# Surface energy, work function and density of states near the Fermi level of films with (010) faces that contain tellurium

The table below lists the surface energy, work function and density of states near the Fermi level of 12 films with (010) faces that contain tellurium, all calculated with PBE in VASP 6.6.1.

| crystal | crystal structure | film | surface energy (J/m²) | work function (eV) | DOS within 0.2 eV of the Fermi level (states/eV per atom) |
|---|---|---|---|---|---|
| ZrTe(010) | Pnma | 3.8 Å | 0.713 | 3.807 | 1.163 |
| Ni3Te2(010) | P2_1/m | 11.5 Å | 0.752 | 4.632 | 0.928 |
| Ta2NbTe6(010) | Cm | 3.6 Å | 0.389 | 4.753 | 0.861 |
| CrNiTe2(010) | Imm2 | 5.7 Å | 0.766 | 4.683 | 0.803 |
| NiPdTe4(010) | C2/m | 6.0 Å | 0.502 | 4.708 | 0.672 |
| Zn2CrTe3(010) | Imm2 | 6.6 Å | 0.258 | 4.880 | 0.650 |
| Pt2TeSe2S(010) | Cm | 7.6 Å | 0.833 | 4.994 | 0.548 |
| CoTe2(010) | Pnnm | 12.6 Å | 0.324 | 4.764 | 0.531 |
| InCuTe2(010) | C2/m | 8.3 Å | 0.271 | 4.747 | 0.527 |
| Pt3Te4Se2(010) | Cm | 7.9 Å | 0.691 | 4.802 | 0.515 |
| PdTeSe(010) | P2_1/c | 6.4 Å | 0.289 | 4.961 | 0.502 |
| Pt3Te2Se4(010) | C2/m | 3.9 Å | 0.365 | 5.194 | 0.224 |

As a rule, crystals with a higher density of states near the Fermi level have a smaller work function, though there are exceptions. Compared with InCuTe2(010), Zn2CrTe3(010) has the higher density of states near the Fermi level (0.650 states/eV per atom against 0.527 states/eV per atom), yet its work function of 4.880 eV is larger than the 4.747 eV of InCuTe2(010). Of the crystals in the table, Pt3Te2Se4(010) has the largest work function, at 5.194 eV, and ZrTe(010) has the smallest, at 3.807 eV.